**Calculated formation energy, volume per atom and Young's modulus of crystals that contain platinum**

Using UPET 0.3.1 with PET-OMat-S, we computed the formation energy, volume per atom and Young's modulus for a set of 9 crystals that contain platinum, listed in the table that follows. Unlike the other columns, the mean atomic mass is taken straight from the formula.

```
crystal,structure,formation energy (eV/atom),volume per atom (Å³),Young's modulus (GPa),mean atomic mass (u)
Rb2Pt3Se2S2,Cmmm,-0.69,27.86,14.61,109
PdPt2Si,P2_1/m,-0.42,16.46,92.47,131
Ni2Pt2SiGe3,I4mm,-0.30,14.57,112.67,94
Ti4Pt3RuSi8,Pm,-0.51,15.64,115.84,69
Au3Pd2Pt2Rh,P2/m,0.00,16.13,123.25,162
Pt4SiGe,I4_1/amd,-0.55,16.41,146.14,147
Ni3PtSi4,Pm,-0.52,12.97,176.85,60
Pt2RhIr,P3m1,0.02,14.98,216.98,171
Fe2CoPt2Ir3,Pmm2,-0.06,13.70,253.59,142
```

Among these crystals, Fe2CoPt2Ir3 has the highest Young's modulus, at 253.59 GPa, while Rb2Pt3Se2S2 has the lowest Young's modulus, at 14.61 GPa. The volume per atom and the Young's modulus pull in opposite directions. A larger volume per atom usually means a lower Young's modulus. Compare Pt4SiGe with Ni2Pt2SiGe3: the volume per atom is larger for Pt4SiGe (16.41 Å³ against 14.57 Å³), while the Young's modulus is higher (146.14 GPa against 112.67 GPa). Whether all of these crystals can be made is not something calculations of this kind can answer. Some exist only on paper.